**The minimum direct gap and effective electron mass of crystals of space group Imm2**

The following table holds results for 12 crystals of space group Imm2, namely their minimum direct gap and effective electron mass. These were computed with r2SCAN in VASP 6.6.1. The calculations start from structures that were relaxed earlier with PBE. The mean atomic mass follows from the formula of each crystal, so it is known before any calculation is run.

| crystal | minimum direct gap (eV) | electron mass (mₑ) | mean atomic mass (u) |
|---|---|---|---|
| Zn4HgTeSe4 | 0.802 | 0.085 | 90.6 |
| Al2GaSb3 | 1.152 | 0.160 | 81.5 |
| BaSrHf2O6 | 4.443 | 0.599 | 67.8 |
| Al3Sb2As | 1.494 | 0.375 | 66.6 |
| Ga3In2AsP4 | 1.088 | 0.078 | 63.8 |
| Al6InAs6P | 1.638 | 0.372 | 54.1 |
| AlGaInP3 | 1.776 | 0.172 | 50.7 |
| Si4GeSn | 0.508 | 0.278 | 50.6 |
| Al6BAs6P | 1.223 | 0.282 | 46.7 |
| AlInCu2O4 | 1.301 | 0.536 | 41.6 |
| SrHfAl2O6 | 4.521 | 1.211 | 41.6 |
| ScAlInN3 | 2.394 | 0.560 | 38.1 |

Of the crystals in the table, SrHfAl2O6 has the largest minimum direct gap, at 4.521 eV, and Si4GeSn has the smallest, at 0.508 eV. As a general tendency, the effective electron mass and the minimum direct gap rise together: crystals whose effective electron mass is larger usually have a larger minimum direct gap.

This does not hold for AlInCu2O4 and AlGaInP3. Although AlInCu2O4 has the larger effective electron mass of the two (0.536 mₑ against 0.172 mₑ), its minimum direct gap is smaller, at 1.301 eV against 1.776 eV. Si4GeSn and Al2GaSb3 also depart from the tendency: the effective electron mass is larger for Si4GeSn (0.278 mₑ) than for Al2GaSb3 (0.160 mₑ), whereas the minimum direct gap is smaller for Si4GeSn (0.508 eV) than for Al2GaSb3 (1.152 eV). Taken together, the 3 crystals in the table that contain oxygen have a mean minimum direct gap of 3.422 eV. For the other crystals, the mean is 1.342 eV.